**Crystals that contain sulfur: band gap, minimum optical phonon frequency, maximum zone-centre phonon frequency without LO shift and density**

This screening covers 9 crystals that contain sulfur. For each crystal, the band gap, minimum optical phonon frequency, maximum zone-centre phonon frequency without LO shift and density were computed at the PBEsol level using the unnamed plane-wave code.

| crystal | band gap (eV) | min. optical phonon at Γ (cm⁻¹) | max. phonon at Γ, no LO shift (cm⁻¹) | density (g/cm³) |
|---|---|---|---|---|
| NbPS4 (I-4) | 0.000 | 98.46 | 435.47 | 2.8 |
| TiNbS4 (Cmmm) | 0.000 | 52.88 | 417.69 | 3.8 |
| ZrS2 (P4_2/nmc) | 0.699 | −47.41 | 368.18 | 4.3 |
| Ge2SnS3 (I4/mmm) | 0.000 | −96.32 | 224.11 | 4.8 |
| VS (NiAs type) | 0.000 | 208.00 | 410.29 | 5.4 |
| In3Ag5S4 (Cm) | 0.000 | −42.37 | 357.04 | 5.6 |
| Y2Ni3S2 (R-3m) | 0.000 | −48.40 | 358.68 | 6.1 |
| Tl2CuAgS4 (I-4) | 0.000 | 45.54 | 286.22 | 6.3 |
| Sr2Au2SeSF2 (P4mm) | 0.286 | −102.30 | 289.52 | 8.0 |

Crystals with a higher maximum zone-centre phonon frequency without LO shift tend to have a higher minimum optical phonon frequency. The trend is not strict. An example against the trend is Y2Ni3S2. Its maximum zone-centre phonon frequency without LO shift of 358.68 cm⁻¹ exceeds the 286.22 cm⁻¹ of Tl2CuAgS4. Its minimum optical phonon frequency of −48.40 cm⁻¹ is nonetheless lower than that of Tl2CuAgS4, which is 45.54 cm⁻¹. The maximum zone-centre phonon frequency without LO shift of NbPS4 is the highest in this set, at 435.47 cm⁻¹. At the other end, Ge2SnS3 has a maximum zone-centre phonon frequency without LO shift of 224.11 cm⁻¹. The maximum zone-centre phonon frequency without LO shift of TiNbS4 (417.69 cm⁻¹) is close to that of VS (410.29 cm⁻¹). The minimum optical phonon frequency, however, is 52.88 cm⁻¹ for TiNbS4 and 208.00 cm⁻¹ for VS.

Imaginary phonon frequencies appear in the table as negative values. A structure with at least one of them is not stable in this form.